**Sheets that contain boron and their ionisation energy, minimum direct gap, mean nearest-neighbour distance and in-plane Young's modulus**

Listed here are 6 sheets that contain boron with their ionisation energy, minimum direct gap, mean nearest-neighbour distance and in-plane Young's modulus. The values come from calculations with LDA, run in CP2K.

| crystal | ionisation energy (eV) | minimum direct gap (eV) | mean nearest-neighbour distance (Å) | in-plane Young's modulus (N/m) |
|---|---|---|---|---|
| AlBSb2 | 4.96 | 1.0 | 2.23 | 61 |
| AlBAs2 | 5.17 | 1.5 | 2.04 | 76 |
| AlBP2 | 5.47 | 1.7 | 1.95 | 86 |
| BP | 5.41 | 0.8 | 1.83 | 141 |
| AlBN2 | 5.63 | 4.1 | 1.52 | 154 |
| B4PN3 | 5.51 | 3.4 | 1.50 | 218 |

Crystals with a higher ionisation energy tend to have a larger minimum direct gap as well. Against the trend, BP combines a higher ionisation energy than AlBSb2 (5.41 eV versus 4.96 eV) with a smaller minimum direct gap (0.8 eV versus 1.0 eV).